### Exercise: comparing maximum zone-centre phonon frequency without LO shift, minimum optical phonon frequency and mean nearest-neighbour distance across crystals of space group Amm2

Using LDA as implemented in VASP, the maximum zone-centre phonon frequency without LO shift, minimum optical phonon frequency and mean nearest-neighbour distance were calculated for 9 crystals of space group Amm2. The results are shown below.

| crystal | max. phonon at Γ, no LO shift (cm⁻¹) | min. optical phonon at Γ (cm⁻¹) | mean nearest-neighbour distance (Å) |
|---|---|---|---|
| SnSiO3 | 726 | -357.0 | 1.8783 |
| SrCaHf2O6 | 839 | -97.8 | 2.0885 |
| SrHf2SnO6 | 801 | -96.5 | 2.0835 |
| BaTiO3 | 511 | -61.4 | 2.0738 |
| SnPbO3 | 675 | -54.2 | 2.0882 |
| Hg4TeSe2S | 245 | 10.8 | 2.5989 |
| Ga4P3N | 506 | 74.3 | 2.1459 |
| Ba2ZrTiO6 | 723 | 95.5 | 2.1142 |
| Ba2HfTiO6 | 729 | 99.8 | 2.1129 |

If we order the crystals by minimum optical phonon frequency, the mean nearest-neighbour distance mostly increases along the list as well. Check Ba2HfTiO6 and Hg4TeSe2S for yourself. Ba2HfTiO6 has the higher minimum optical phonon frequency (99.8 cm⁻¹, against 10.8 cm⁻¹ for Hg4TeSe2S), yet its mean nearest-neighbour distance (2.1129 Å) is smaller than that of Hg4TeSe2S (2.5989 Å). Comparing BaTiO3 with SrCaHf2O6 gives a further exception. With a minimum optical phonon frequency of -61.4 cm⁻¹, BaTiO3 lies above SrCaHf2O6 at -97.8 cm⁻¹, so BaTiO3 has the higher minimum optical phonon frequency. Even so, its mean nearest-neighbour distance of 2.0738 Å is smaller than the 2.0885 Å found for SrCaHf2O6. In this set, no crystal has a mean nearest-neighbour distance above that of Hg4TeSe2S (2.5989 Å), and none has one below that of SnSiO3 (1.8783 Å).

Look at the phonon frequencies listed in the table. Any value printed with a minus sign is really an imaginary frequency, and its presence means the structure is not stable in the form given. These results do not settle whether each crystal can be made, and a few of them exist only on paper.